## Young's modulus and formation energy of crystals of four elements

The table lists 6 crystals of four elements with their Young's modulus and formation energy. All values were calculated with PBE in VASP.

| crystal | structure | Young's modulus (GPa) | formation energy (eV/atom) |
|---|---|---|---|
| CsRbSiF6 | F-43m | 18.1 | -3.145 |
| BaSrSO | R3m | 58.1 | -2.256 |
| RbAlGeO4 | P6_3 | 78.8 | -2.272 |
| MgZn3Cd2O6 | C222 | 87.0 | -1.470 |
| Be6BiAsP2 | Fmm2 | 127.8 | 0.027 |
| BaSnSO6 | F-43m | 208.3 | -1.162 |

The table shows a trend. When the Young's modulus is higher, the formation energy is mostly higher too. BaSrSO and RbAlGeO4 are a counterexample. With 78.8 GPa against 58.1 GPa, RbAlGeO4 has the higher Young's modulus. But its formation energy is lower: -2.272 eV/atom, against -2.256 eV/atom for BaSrSO. Of all crystals here, Be6BiAsP2 has the highest formation energy. Its value is 0.027 eV/atom. The lowest formation energy belongs to CsRbSiF6, with -3.145 eV/atom.